Below are 14 point defects in crystals that contain bismuth with their maximum shift of a host atom and defect formation energy. All values were calculated with PBE+D3(BJ) using the unnamed plane-wave code.

| crystal | crystal structure | defect | max. shift of a host atom (Å) | defect formation energy (eV) |
|---|---|---|---|---|
| Bi2Te3 | R-3m | Bi-on-Te antisite (6-fold site), cell of 35 atoms | 0.05 | 1.83 |
| BiSb5Te9 | Cm | Bi-on-Sb antisite (site 4 of 5), cell of 30 atoms | 0.08 | -0.25 |
| BiSbSe3 | R3m | Sb-on-Se antisite (next to 3 Sb), −0.5% biaxial strain in the (0001) plane, cell of 35 atoms | 0.11 | 0.98 |
| Bi3Se4 | R-3m | Bi-on-Se antisite (3-fold site), cell of 28 atoms | 0.15 | -0.27 |
| LiBiBr2Cl2 | Cmmm | Br-on-Cl antisite, cell of 24 atoms | 0.16 | 0.32 |
| Bi3SbTe6 | Pm | Sb-on-Te antisite (site 3 of 6), cell of 30 atoms | 0.16 | 0.74 |
| BiSb3Te5Se | Cm | Li interstitial, cell of 31 atoms | 0.17 | -0.79 |
| Bi2SO5 | Aem2 | O interstitial, cell of 33 atoms | 0.45 | 0.91 |
| Bi2SeO5 | Aem2 | O vacancy (site 4 of 6), cell of 31 atoms | 0.46 | 2.56 |
| Bi2Sb4Te7Se2 | Cm | Te vacancy (site 2 of 7), cell of 29 atoms | 0.49 | 1.62 |
| VBiP2Br2 | Pm | P vacancy (next to 2 V), cell of 23 atoms | 1.07 | 0.36 |
| Bi2I5Br | Cm | Bi interstitial, cell of 25 atoms | 1.93 | 1.45 |
| BiSb2I2Br | Pmn2_1 | I interstitial, cell of 37 atoms | 2.45 | -0.57 |
| ScBiTe2S | R3m | Bi vacancy (site 1 of 2), cell of 29 atoms | 2.55 | 1.38 |

No clear link between the defect formation energy and the maximum shift of a host atom appears in these data. Of all the entries, the O vacancy in Bi2SeO5 has the highest defect formation energy, at 2.56 eV. The lowest defect formation energy, -0.79 eV, is found for the Li interstitial in BiSb3Te5Se.